This table collects calculated density and mean nearest-neighbour distance for 9 crystals that contain germanium, obtained with Tersoff in LAMMPS. The mean atomic mass is given by the composition and needs no calculation.

```
crystal  structure  mean atomic mass (u)  density (g/cm³)  mean nearest-neighbour distance (Å)
SiGe7         C2/m                  67.1             5.00                                 2.42
SiGe2     I4_1/amd                  57.8             4.42                                 2.40
Si3Ge2        C2/m                  45.9             3.63                                 2.37
Si3Ge2        Imm2                  45.9             3.63                                 2.38
Si3Ge         Cmcm                  39.2             3.15                                 2.36
Si11Ge3       Imm2                  37.6             3.04                                 2.37
Si4Ge         R-3m                  37.0             2.99                                 2.36
Si13Ge3         Cm                  36.4             2.95                                 2.36
Si7Ge         Cmm2                  33.7             2.59                                 2.35
```

As a tendency, the mean nearest-neighbour distance increases with the mean atomic mass. An exception appears when Si3Ge is compared with Si11Ge3. With a mean atomic mass of 39.2 u against 37.6 u, Si3Ge has the higher mean atomic mass, while its mean nearest-neighbour distance (2.36 Å) is smaller than that of Si11Ge3 (2.37 Å). SiGe7 has the largest mean nearest-neighbour distance in the set, 2.42 Å, while Si7Ge has the smallest mean nearest-neighbour distance, 2.35 Å.